## Crystals of space group Cm: computed minimum direct gaps

The table lists minimum direct gaps for 16 crystals of space group Cm, calculated at the r2SCAN+rVV10 level with VASP. The geometries were relaxed with PBE prior to these calculations. The mean atomic mass needs no calculation of the crystal and is derived from the formula alone.

| crystal | mean atomic mass (u) | minimum direct gap (eV) |
|---|---|---|
| SiGe3 | 61.49 | 0.227 |
| GaIn2AsP2 | 72.71 | 0.345 |
| ScInSe3 | 79.34 | 0.912 |
| Al4SbAsP2 | 45.82 | 1.138 |
| Al6Sb2As3P | 55.10 | 1.317 |
| AlIn3P4 | 61.92 | 1.404 |
| ScInS3 | 51.19 | 1.502 |
| Sc2AlGaN4 | 30.33 | 1.930 |
| K4P3Br3 | 48.90 | 2.121 |
| Rb4P3Br3 | 67.45 | 2.231 |
| AlInO3 | 37.96 | 2.532 |
| Li4SiGeS6 | 26.74 | 2.829 |
| ScInO3 | 41.55 | 2.876 |
| Lu2AlGaO6 | 54.26 | 3.983 |
| Sc3InO6 | 34.57 | 4.137 |
| Sc2SiGeO7 | 27.51 | 5.085 |

Among these crystals, the largest minimum direct gap belongs to Sc2SiGeO7 and the smallest minimum direct gap to SiGe3. The minimum direct gap tends to run against the mean atomic mass: a higher mean atomic mass usually comes with a smaller minimum direct gap. Compare Rb4P3Br3 with Al4SbAsP2: the mean atomic mass is 67.45 u against 45.82 u, while the minimum direct gap is 2.231 eV against 1.138 eV, so the minimum direct gap of Rb4P3Br3 is larger despite its higher mean atomic mass. Lu2AlGaO6 is also an exception: its mean atomic mass of 54.26 u is higher than the 30.33 u of Sc2AlGaN4, yet its minimum direct gap of 3.983 eV is larger than that of Sc2AlGaN4 (1.930 eV). Along ScInO3 2.876 eV, ScInS3 1.502 eV, ScInSe3 0.912 eV, where only one element changes down its group, the minimum direct gap falls at each step.